This entry collects 10 crystals of space group P3m1 that contain sulfur. For each one, the density and volume per atom were calculated with PBE+D3(BJ), and the runs were done in VASP.

| crystal | density (g/cm³) | volume per atom (Å³) |
|---|---|---|
| TiNbMo2S8 | 4.6 | 17.819 |
| Nb3WSeS7 | 5.7 | 18.683 |
| NbGaSe2S2 | 5.5 | 19.509 |
| NbSnS4 | 4.6 | 20.644 |
| Ge2TeS3 | 4.8 | 21.086 |
| Pt5Te4Se5S | 10.0 | 21.125 |
| VSn2Se3S3 | 5.2 | 21.994 |
| Al4TeSeS2 | 3.2 | 24.246 |
| Ga3InTeSeS2 | 4.9 | 25.340 |
| Cd2HgTeS2 | 6.0 | 28.293 |

At 28.293 Å³, Cd2HgTeS2 tops the table in volume per atom, while TiNbMo2S8 sits at the bottom with 17.819 Å³. Knowing the density of a crystal here tells you little about its volume per atom, because the two do not track each other in any clear way. The density follows directly from two numbers, the mean atomic mass and the volume per atom. Their ratio, in u per Å³, times 1.6605 is the density in g/cm³. For the 4 entries that contain niobium, the volume per atom averages 19.164 Å³. For all other entries the average is 23.681 Å³.